Calculated band gap and effective electron mass of crystals of four elements

For 7 crystals of four elements, the band gap and effective electron mass listed here come from calculations with PBEsol, carried out in CP2K. The mean atomic mass listed in the table is not a result of the calculations. It follows directly from the chemical formula.

| crystal | structure | band gap (eV) | mean atomic mass (u) | electron mass (mₑ) |
|---|---|---|---|---|
| Ba2TaBiO6 | Amm2 | 0.6 | 76 | 1.6 |
| TaNbV2O10 | P1 | 1.6 | 38 | 1.2 |
| Rb4TiPtCl12 | P-3m1 | 1.8 | 56 | 1.1 |
| Ga3AsP2O12 | C2 | 3.6 | 30 | 0.6 |
| SrTi2GeO6 | P4/mmm | 1.9 | 35 | 0.6 |
| Si4GeSnN8 | Pm | 2.9 | 30 | 0.4 |
| SiGeSnN4 | Cc | 1.6 | 39 | 0.2 |

The mean atomic mass and the band gap tend to pull in opposite directions: where the mean atomic mass is higher, the band gap is usually smaller. The comparison between Rb4TiPtCl12 and TaNbV2O10 breaks the pattern. The mean atomic mass is 56 u for Rb4TiPtCl12 and 38 u for TaNbV2O10, but the band gap of Rb4TiPtCl12, 1.8 eV, is larger than the 1.6 eV found for TaNbV2O10. Ba2TaBiO6 has the smallest band gap in the table (0.6 eV), and Ga3AsP2O12 the largest (3.6 eV).